The following table gives calculated values for the elastic constant C11, elastic constant C44, lattice parameter a and shear modulus of 19 crystals of space group P-4m2 that contain phosphorus. The calculations were carried out in the unnamed plane-wave code with PBEsol.

\begin{tabular}{lrrrr}
\hline
crystal & C11 (GPa) & C44 (GPa) & a (Å) & shear modulus (GPa) \\
\hline
Al2AsP & 144.8 & 55.1 & 3.9425 & 42.5 \\
Ga3CuP2Se2 & 139.7 & 50.8 & 3.8757 & 39.6 \\
Ga2AsP & 149.5 & 60.5 & 3.9219 & 48.0 \\
AlInP2 & 136.4 & 49.6 & 4.0072 & 38.0 \\
Al3AsP2 & 148.8 & 56.4 & 3.9164 & 43.5 \\
Al3CuP2Te2 & 124.1 & 41.5 & 4.0312 & 32.8 \\
GaInP2 & 135.6 & 52.2 & 3.9932 & 40.4 \\
Ga3CuP2Te2 & 124.2 & 44.3 & 4.0153 & 35.7 \\
Al3CuP2Se2 & 138.8 & 45.8 & 3.8841 & 35.7 \\
Ga3CuP2S2 & 157.2 & 56.4 & 3.7926 & 43.9 \\
InBP2 & 176.9 & 69.1 & 3.5554 & 55.3 \\
GaIn3As2P2 & 112.0 & 41.4 & 4.1460 & 32.0 \\
In3AsP2 & 110.4 & 40.0 & 4.2079 & 30.3 \\
ZrTiCo2P2 & 325.7 & 94.9 & 3.9034 & 99.0 \\
AlBP2 & 223.9 & 87.2 & 3.4695 & 74.4 \\
GaBP2 & 233.3 & 100.5 & 3.4718 & 83.5 \\
GaAlP2 & 160.7 & 62.6 & 3.8591 & 49.0 \\
GaInAsP & 123.7 & 46.3 & 4.0679 & 36.4 \\
Al3CuP2S2 & 155.9 & 50.5 & 3.7990 & 39.4 \\
\hline
\end{tabular}

Of the crystals in the table, In3AsP2 has the largest lattice parameter a, 4.2079 Å, and AlBP2 has the smallest, 3.4695 Å. When we compare elastic constant C11 and lattice parameter a, we find that they tend to move in opposite directions: a higher elastic constant C11 mostly goes with a smaller lattice parameter a. The tendency does not hold for every pair. Compare ZrTiCo2P2 and Ga3CuP2S2: ZrTiCo2P2 has the higher elastic constant C11 (325.7 GPa against 157.2 GPa), while its lattice parameter a is larger (3.9034 Å against 3.7926 Å). One more exception can be observed. Here Ga2AsP shows a higher elastic constant C11 than Ga3CuP2Se2, with 149.5 GPa against 139.7 GPa, while the lattice parameter a of Ga2AsP (3.9219 Å) is larger than that of Ga3CuP2Se2 (3.8757 Å). In the series AlBP2 3.4695 Å, GaBP2 3.4718 Å, InBP2 3.5554 Å, a single element is replaced by the next one down its group, and each replacement raises the lattice parameter a. Averaged over the 3 crystals that contain boron, the lattice parameter a comes to 3.4989 Å, compared with 3.9602 Å for the others.